Calculations with PBEsol in VASP supplied the volume per atom and density of the 12 crystals of the Cu3Au type shown in the table. The column for mean atomic mass reflects only the formula of each crystal, not any calculated property.

```
crystal  volume per atom (Å³)  density (g/cm³)  mean atomic mass (u)
Ga3Se                    19.9             6.00                  72.0
YPd3                     16.7            10.16                 102.0
InSb3                    26.4             7.55                 120.0
Ni3Ge                    11.0             9.42                  62.2
Mn3Sb                    13.3             8.96                  71.6
Cd3Ir                    17.4            12.67                 132.4
ZnGa3                    16.8             6.79                  68.6
Ba3Ca                    54.4             3.45                 113.0
SrCa3                    43.5             1.98                  52.0
Ca3Y                     37.8             2.30                  52.3
Mg3Cl                    24.2             1.85                  27.1
TiOs3                    14.2            18.07                 154.6
```

A higher density tends to go with a smaller volume per atom, although not in every case. Take Cd3Ir and Mn3Sb. The density of Cd3Ir is higher, 12.67 g/cm³ against 8.96 g/cm³, but its volume per atom, 17.4 Å³, is larger than that of Mn3Sb, 13.3 Å³. Density is mean atomic mass divided by volume per atom, so the heavier atoms of Cd3Ir, at 132.4 u on average against 71.6 u for Mn3Sb, make it the denser of the two despite its larger volume per atom. The 3 crystals that contain calcium have a mean volume per atom of 45.2 Å³. For the others, the mean is 17.8 Å³. The volume per atom is largest for Ba3Ca, with 54.4 Å³, and smallest for Ni3Ge, with 11.0 Å³.